Calculated maximum shift of a host atom, defect formation energy and outward shift of the neighbours of point defects in crystals that contain barium

Below are maximum shift of a host atom, defect formation energy and outward shift of the neighbours for 17 point defects in crystals that contain barium. These are calculated values, obtained with PBE in VASP.

<table>
<tr><th>crystal</th><th>crystal structure</th><th>defect</th><th>max. shift of a host atom (Å)</th><th>defect formation energy (eV)</th><th>mean outward shift of neighbours (Å)</th></tr>
<tr><td>Ba2LaNbO6</td><td>C2/m</td><td>La-on-Ba antisite, cell of 30 atoms</td><td>0.3</td><td>0.156</td><td>−0.299</td></tr>
<tr><td>Ba6NaSc</td><td>P-6m2</td><td>Sc-on-Ba antisite (site 2 of 2), cell of 24 atoms</td><td>0.3</td><td>1.070</td><td>−0.189</td></tr>
<tr><td>BaSrH4</td><td>P4/mmm</td><td>Sr-on-Ba antisite, cell of 24 atoms</td><td>0.1</td><td>−0.144</td><td>−0.088</td></tr>
<tr><td>BaMg4Si3</td><td>P4/mmm</td><td>Si vacancy (8-fold site), cell of 31 atoms</td><td>0.0</td><td>1.755</td><td>−0.032</td></tr>
<tr><td>Ba2MgReO6</td><td>Fm-3m</td><td>O vacancy, cell of 29 atoms</td><td>0.1</td><td>4.916</td><td>0.069</td></tr>
<tr><td>Ba2ZrTiO6</td><td>Fm-3m</td><td>Ba vacancy, cell of 39 atoms</td><td>0.1</td><td>8.319</td><td>0.070</td></tr>
<tr><td>BaPt2S3</td><td>P4_12_12</td><td>Pt vacancy, cell of 23 atoms</td><td>0.4</td><td>2.370</td><td>0.086</td></tr>
<tr><td>Ba2LaCu3O7</td><td>Pmmm</td><td>O vacancy (site 2 of 4), cell of 25 atoms</td><td>0.2</td><td>0.826</td><td>0.087</td></tr>
<tr><td>BaTaAl4Au4</td><td>P4mm</td><td>Au-on-Al antisite (site 2 of 3), cell of 30 atoms</td><td>0.5</td><td>0.306</td><td>0.100</td></tr>
<tr><td>BaZrO3</td><td>cubic perovskite</td><td>Zr vacancy, cell of 39 atoms</td><td>0.1</td><td>15.678</td><td>0.107</td></tr>
<tr><td>BaSnO3</td><td>cubic perovskite</td><td>Ba vacancy, cell of 39 atoms</td><td>0.1</td><td>8.539</td><td>0.120</td></tr>
<tr><td>Ba2ScTaO6</td><td>Pmm2</td><td>O vacancy (site 4 of 5), cell of 29 atoms</td><td>0.2</td><td>6.180</td><td>0.130</td></tr>
<tr><td>Ba2CuTeO2</td><td>P4/mmm</td><td>Ba vacancy, cell of 23 atoms</td><td>0.3</td><td>5.383</td><td>0.151</td></tr>
<tr><td>BaSrTi2O6</td><td>P4mm</td><td>Ti vacancy (5-fold site), cell of 29 atoms</td><td>0.2</td><td>14.176</td><td>0.162</td></tr>
<tr><td>BaS</td><td>rock salt</td><td>Ba vacancy, cell of 31 atoms</td><td>0.2</td><td>7.015</td><td>0.167</td></tr>
<tr><td>BaSrHfTiO6</td><td>F-43m</td><td>Sr-on-Hf antisite, cell of 40 atoms</td><td>0.6</td><td>8.492</td><td>0.184</td></tr>
<tr><td>BaAl5O9</td><td>P6_3/mmc</td><td>Al vacancy (4-fold site), cell of 29 atoms</td><td>0.3</td><td>12.442</td><td>0.219</td></tr>
</table>

- Crystals with a higher defect formation energy mostly have a larger outward shift of the neighbours as well.
- The Zr vacancy in BaZrO3 and the Ba vacancy in BaS go against this tendency. The Zr vacancy in BaZrO3 has the higher defect formation energy of the two (15.678 eV against 7.015 eV). Yet its outward shift of the neighbours is smaller: 0.107 Å against 0.167 Å.
- The mean defect formation energy is 7.737 eV for crystals that contain oxygen, of which there are 11. For the rest it is 2.062 eV.
- The highest defect formation energy is found for the Zr vacancy in BaZrO3, with 15.678 eV. The lowest is found for the Sr-on-Ba antisite in BaSrH4, with −0.144 eV.

The defects are neutral. Their energies are for atoms exchanged with the pure elements.